The following table holds calculated values. It gives the defect formation energy, maximum shift of a host atom and outward shift of the neighbours for 11 tantalum vacancies. The calculations used MACE-MPA-0 in MACE 0.3.16.

| crystal | crystal structure | defect | defect formation energy (eV) | max. shift of a host atom (Å) | mean outward shift of neighbours (Å) |
|---|---|---|---|---|---|
| HfTa3C4 | Pm-3m | Ta vacancy, cell of 31 atoms | 4.74 | 0.075 | 0.06 |
| Ba2ZrTaO6 | Fm-3m | Ta vacancy, cell of 39 atoms | 3.97 | 0.262 | 0.16 |
| TaAlO4 | P2/c | Ta vacancy, cell of 23 atoms | 16.35 | 0.353 | 0.13 |
| TaWMoN3 | Pmn2_1 | Ta vacancy, cell of 23 atoms | 1.38 | 0.070 | -0.02 |
| TaNb2N3 | P-6m2 | Ta vacancy, cell of 23 atoms | 2.44 | 0.104 | 0.06 |
| Ta7Nb9 | Pm-3m | Ta vacancy (site 3 of 3), cell of 31 atoms | 2.63 | 0.096 | -0.10 |
| TiTa3C4 | P4/mmm | Ta vacancy (site 2 of 2), cell of 31 atoms | 4.66 | 0.054 | 0.04 |
| TaRu3 | Cu3Au type | Ta vacancy, cell of 31 atoms | 4.36 | 0.079 | -0.08 |
| KTaO3 | cubic perovskite | Ta vacancy, cell of 34 atoms | 16.91 | 0.177 | 0.15 |
| TiTaNb2C4 | P2/m | Ta vacancy, cell of 31 atoms | 5.49 | 0.068 | 0.06 |
| LuScTa2O8 | C2 | Ta vacancy (site 1 of 2), cell of 23 atoms | 13.81 | 0.760 | 0.29 |

The largest maximum shift of a host atom belongs to the Ta vacancy in LuScTa2O8. The smallest maximum shift of a host atom belongs to the Ta vacancy in TiTa3C4. Where the maximum shift of a host atom is larger, the outward shift of the neighbours is usually larger too. The Ta vacancy in Ta7Nb9 and the Ta vacancy in TiTaNb2C4 form an exception. The Ta vacancy in Ta7Nb9 has the larger maximum shift of a host atom of the two, with 0.096 Å against 0.068 Å. Its outward shift of the neighbours, however, is smaller, with -0.10 Å against 0.06 Å. Of the crystals in the table, 4 contain oxygen. For these, the maximum shift of a host atom averages 0.388 Å. For the rest, it averages 0.078 Å. We consider neutral defects only. Each energy assumes that atoms are exchanged with the pure elements.